Below are lattice parameter a, minimum optical phonon frequency and minimum direct gap of 8 crystals of space group P3m1. They come from LAK calculations run in VASP.

| crystal | a (Å) | min. optical phonon at Γ (cm⁻¹) | minimum direct gap (eV) |
|---|---|---|---|
| MgGeN2 | 3.237 | 172.01 | 0.764 |
| LuScO3 | 3.505 | 161.64 | 4.481 |
| YScAlN3 | 3.213 | 148.60 | 2.166 |
| MgSnN2 | 3.441 | 142.19 | 0.237 |
| ScInO3 | 3.416 | 112.82 | 2.800 |
| Al2InAsP2 | 4.044 | 82.36 | 1.865 |
| Al3Sb2As | 4.308 | 53.41 | 0.929 |
| Cd2TeSe | 4.570 | -45.97 | 0.739 |

Where the lattice parameter a is larger, the minimum optical phonon frequency is usually lower. LuScO3 and ScInO3 go against the tendency. The lattice parameter a is larger for LuScO3, at 3.505 Å against 3.416 Å. Its minimum optical phonon frequency is still higher, at 161.64 cm⁻¹ against 112.82 cm⁻¹. The minimum optical phonon frequency ranges from -45.97 cm⁻¹ for Cd2TeSe to 172.01 cm⁻¹ for MgGeN2. The mean minimum optical phonon frequency is 154.27 cm⁻¹ among the 3 crystals that contain nitrogen. It is 72.85 cm⁻¹ among the others.

Imaginary phonon frequencies appear in the table with a negative sign. Where they occur, the structure is not stable in its present form.